Mean nearest-neighbour distance and electron affinity of films with (11-20) faces that contain nitrogen

This table gathers 12 films with (11-20) faces that contain nitrogen and gives the mean nearest-neighbour distance and electron affinity of each, as PBE predicts them in Quantum ESPRESSO 7.5.

\begin{tabular}{lrrrr}
\hline
crystal & crystal structure & film & mean nearest-neighbour distance (Å) & electron affinity (eV) \\
\hline
Sr2NF(11-20) & R-3m & 7.6 Å & 2.438 & 1.87 \\
Y2ScInN4(11-20) & R-3m & 6.8 Å & 2.157 & 2.56 \\
Sc3AlN4(11-20) & R-3m & 4.7 Å & 2.063 & 3.34 \\
CdSiSbN(11-20) & P3m1 & 5.9 Å & 2.034 & 4.03 \\
Ga2PN(11-20) & P3m1 & 7.1 Å & 2.020 & 4.31 \\
HgGeAsN(11-20) & P3m1 & 3.9 Å & 2.014 & 3.59 \\
ScAlInN3(11-20) & P3m1 & 6.3 Å & 2.013 & 4.32 \\
Al2PN(11-20) & P3m1 & 5.2 Å & 1.975 & 3.97 \\
ScGaN2(11-20) & P3m1 & 6.8 Å & 1.945 & 2.51 \\
Al5In2N7(11-20) & – & 11 Å, In at the surface & 1.929 & 3.76 \\
Al5Ga2N7(11-20) & – & 11 Å, Ga at the surface & 1.882 & 3.45 \\
AlB3N4(11-20) & P3m1 & 4.1 Å & 1.527 & 3.53 \\
\hline
\end{tabular}

The mean nearest-neighbour distances scatter without a clear trend when we order the crystals by electron affinity. No crystal here has an electron affinity above that of ScAlInN3(11-20), 4.32 eV, and none falls below that of Sr2NF(11-20), 1.87 eV.